The table below lists 8 crystals of space group P2/c that contain oxygen with their lattice parameter b and mean nearest-neighbour distance, all calculated with PET-OMat-S in UPET 0.3.1.

| crystal | b (Å) | mean nearest-neighbour distance (Å) |
|---|---|---|
| HfSiO4 | 5.3404 | 1.8217 |
| TaFeO4 | 5.6841 | 1.9583 |
| NiWO4 | 5.7243 | 1.9173 |
| GdTaO4 | 5.5934 | 1.9991 |
| ScTaO4 | 5.7483 | 1.9699 |
| LaTaO4 | 5.7765 | 2.0166 |
| MnWO4 | 5.8497 | 1.9347 |
| YTaO4 | 5.5541 | 1.9898 |

The mean nearest-neighbour distance ranges from 1.8217 Å for HfSiO4 up to 2.0166 Å for LaTaO4. Sorting by lattice parameter b does not put the mean nearest-neighbour distance in any recognizable order. For ScTaO4 1.9699 Å, YTaO4 1.9898 Å, LaTaO4 2.0166 Å, where only one element moves down the group, the mean nearest-neighbour distance goes up each time.